Table of computed work function and density of states near the Fermi level for films that contain titanium

This table collects the calculated work function and density of states near the Fermi level of 10 films that contain titanium. GPAW serves for all calculations, which use LDA. Before computing these values, we optimize the structures with r2SCAN.

| crystal | crystal structure | film | work function (eV) | DOS within 0.2 eV of the Fermi level (states/eV per atom) |
|---|---|---|---|---|
| TiTa2C3(001) | Immm | 4.7 Å | 4.5 | 0.71 |
| TiNbO4(100) | Cmmm | 9.9 Å | 5.3 | 0.45 |
| TiMoN(110) | I4_1md | 5.9 Å | 3.8 | 0.98 |
| TiIrSi2(001) | P2_1/m | 18.1 Å | 5.1 | 0.54 |
| TiAl3(111) | Cu3Au type | 6.8 Å | 4.7 | 0.58 |
| TiGe2(001) | Fddd | 6.5 Å | 4.3 | 1.08 |
| Ti2Ag2SiGe(100) | Pmn2_1 | 3.8 Å | 4.4 | 0.84 |
| TiAl(100) | P4/nmm | 8.4 Å | 4.0 | 1.00 |
| Ti2SiGe(010) | C2/m | 7.3 Å | 4.2 | 0.82 |
| TiTaAl3Co(010) | Amm2 | 7.3 Å | 4.3 | 0.73 |

The work function and the density of states near the Fermi level run in opposite directions: where the work function is larger, the density of states near the Fermi level is usually lower. The trend does not hold for TiGe2(001) and TiMoN(110). Although the work function of TiGe2(001) is larger (4.3 eV against 3.8 eV), its density of states near the Fermi level is higher (1.08 states/eV per atom against 0.98 states/eV per atom). We split the table into the 3 crystals that contain germanium and the others. Their mean density of states near the Fermi level is 0.91 states/eV per atom and 0.71 states/eV per atom, respectively.